# Calculated minimum optical phonon frequency, volume per atom, formation energy and maximum zone-centre phonon frequency without LO shift of crystals that contain fluorine

For 9 crystals that contain fluorine, the table gives the minimum optical phonon frequency, volume per atom, formation energy and maximum zone-centre phonon frequency without LO shift as calculated with SevenNet-0. The calculations were run in SevenNet.

```
crystal	structure	min. optical phonon at Γ (cm⁻¹)	volume per atom (Å³)	formation energy (eV/atom)	max. phonon at Γ, no LO shift (cm⁻¹)
MgF2	rutile	99.53	11.288	-3.5061	467
NaScF4	R-3m	121.80	12.697	-3.5084	455
CdF2	fluorite	184.86	13.738	-2.1569	274
Ba3Mg2CdB3O9F3	R3	42.51	14.519	-2.8188	1241
LuAgF4	R-3m	53.94	14.723	-3.0550	436
RbMgCuF4	P4/mmm	-49.87	16.673	-2.4011	519
KCdF3	cubic perovskite	-33.62	17.921	-2.4174	379
Sr2ClF3	R3m	69.69	20.623	-3.5480	315
Hg2IF	I4mm	-31.65	31.534	-0.7357	374
```

Across most of the table, the crystals with a higher minimum optical phonon frequency are the ones with a smaller volume per atom. One exception is CdF2 compared with MgF2: its minimum optical phonon frequency is higher, 184.86 cm⁻¹ against 99.53 cm⁻¹, but its volume per atom of 13.738 Å³ is larger than the 11.288 Å³ of MgF2. A further exception concerns Sr2ClF3 and Ba3Mg2CdB3O9F3. Sr2ClF3 has the higher minimum optical phonon frequency of the two (69.69 cm⁻¹ against 42.51 cm⁻¹), yet its volume per atom of 20.623 Å³ is larger than the 14.519 Å³ of Ba3Mg2CdB3O9F3. The largest volume per atom in the table belongs to Hg2IF (31.534 Å³), and the smallest to MgF2 (11.288 Å³). A frequency below zero in the phonon table is the usual way of writing an imaginary frequency, and it signals that the structure is not stable in this form.